### Effective hole mass and minimum direct gap calculated for crystals that contain nitrogen

The following table reports calculated effective hole mass and minimum direct gap for 13 crystals that contain nitrogen, obtained with PBE in Quantum ESPRESSO. The crystal structures used in these calculations had been relaxed beforehand with PBEsol. The mean atomic mass listed in the table is not a calculated quantity but follows directly from the chemical formula.

| crystal | structure | mean atomic mass (u) | hole mass (mₑ) | minimum direct gap (eV) |
|---|---|---|---|---|
| Hf3Ge3N8 | C2 | 61.8 | 0.895 | 1.812 |
| HfTiN2O | Cm | 54.1 | 0.818 | 1.762 |
| Y3Sc2InN6 | P2/m | 46.3 | 0.479 | 0.573 |
| SiGe3Sn2N8 | Cm | 42.5 | 0.859 | 1.183 |
| Ca2ZnN2 | I4/mmm | 34.7 | 0.787 | 1.060 |
| Sc2GaN3 | I4/mmm | 33.6 | 0.351 | 0.486 |
| ScAl2Ga2N5 | R3m | 30.8 | 0.704 | 2.646 |
| Al6P5N | P31m | 27.6 | 0.435 | 1.625 |
| B3AsPN | P3m1 | 25.4 | 0.284 | 0.300 |
| ScAlN2 | Pm | 25.0 | 0.470 | 0.768 |
| GaB3P2N2 | P3m1 | 24.0 | 0.397 | 0.587 |
| AlN | wurtzite | 20.5 | 0.666 | 4.165 |
| MgSiN2 | I-42d | 20.1 | 1.458 | 3.724 |

In general, the effective hole mass increases with the minimum direct gap, so that a larger minimum direct gap mostly goes along with a larger effective hole mass. This trend is not without exceptions. AlN has a larger minimum direct gap than SiGe3Sn2N8 (4.165 eV against 1.183 eV), yet its effective hole mass is smaller (0.666 mₑ against 0.859 mₑ). A further exception concerns ScAl2Ga2N5 and HfTiN2O: ScAl2Ga2N5 has the larger minimum direct gap (2.646 eV against 1.762 eV), yet its effective hole mass of 0.704 mₑ is smaller than the 0.818 mₑ found for HfTiN2O.